**Crystals of space group Pm: volume per atom and density of states near the Fermi level**

Below are volume per atom and density of states near the Fermi level of 10 crystals of space group Pm. None of the values is measured. They were computed in VASP with PBEsol. Mean atomic mass comes from the chemical formula, not from the calculations.

| crystal | volume per atom (Å³) | DOS within 0.2 eV of the Fermi level (states/eV per atom) | mean atomic mass (u) |
|---|---|---|---|
| Pt4SiPb3 | 20.020 | 0.3 | 178.75 |
| InAg7AuSb | 18.717 | 0.3 | 118.86 |
| TaWMo6 | 15.655 | 0.6 | 117.56 |
| CoPd3Pt2Si3 | 13.726 | 0.5 | 94.73 |
| Cu4AgPt | 12.897 | 0.3 | 92.86 |
| Co3PtSi2Sn2 | 14.781 | 0.6 | 83.18 |
| Ni4SiSn3 | 15.224 | 0.3 | 77.37 |
| Nb3IrSi4 | 14.767 | 0.5 | 72.91 |
| Ti3TaSi4 | 14.598 | 0.5 | 54.61 |
| MgCu3O4 | 11.121 | 0.9 | 34.87 |

- The volume per atom and the mean atomic mass tend to rise together. Crystals with a larger volume per atom mostly have a higher mean atomic mass.
- Ni4SiSn3 and CoPd3Pt2Si3 form an exception. Ni4SiSn3 has a larger volume per atom (15.224 Å³ against 13.726 Å³). Its mean atomic mass is lower all the same (77.37 u against 94.73 u).
- One more case is Nb3IrSi4 against Cu4AgPt. For volume per atom, Nb3IrSi4 has 14.767 Å³ and Cu4AgPt has 12.897 Å³. For mean atomic mass, Nb3IrSi4 has 72.91 u and Cu4AgPt has 92.86 u. Nb3IrSi4 thus combines the larger volume per atom with the lower mean atomic mass.
- Pt4SiPb3 has the largest volume per atom in the table: 20.020 Å³. MgCu3O4 has the smallest: 11.121 Å³.